Electron affinity and minimum direct gap for a set of films with (001) faces that contain oxygen

Using HSE06 in VASP 6.6.1, we obtain the electron affinity and minimum direct gap of 8 films with (001) faces that contain oxygen. The table below lists the results. The crystal structures come from an earlier relaxation with PBEsol.

| crystal | crystal structure | film | electron affinity (eV) | minimum direct gap (eV) |
|---|---|---|---|---|
| SiO2(001) | P4_32_12 | 7.0 Å | 4.085 | 5.263 |
| BiAsO4(001) | I4_1/a | 8.7 Å | 4.150 | 4.165 |
| TiO2(001) | Pbcn | 4.9 Å | 3.995 | 4.034 |
| NaTaO3(001) | Pnma | 8.2 Å | 3.480 | 3.818 |
| ZrTiO4(001) | P2/c | 12.7 Å | 3.265 | 3.811 |
| AlInSi2O7(001) | – | 9 Å, In at the surface | 2.450 | 3.532 |
| Sr2Cd3O5(001) | – | 12 Å, Sr at the surface | 1.945 | 2.264 |
| HfWO4(001) | P2_1 | 10.3 Å | 2.572 | 0.198 |

BiAsO4(001) has the largest electron affinity in the table, 4.150 eV, and Sr2Cd3O5(001) has the smallest, 1.945 eV. On the whole, the electron affinity rises with the minimum direct gap, with some exceptions. The tendency does not hold for SiO2(001) and BiAsO4(001). With 5.263 eV against 4.165 eV, SiO2(001) has the larger minimum direct gap, yet its electron affinity is smaller: 4.085 eV against 4.150 eV.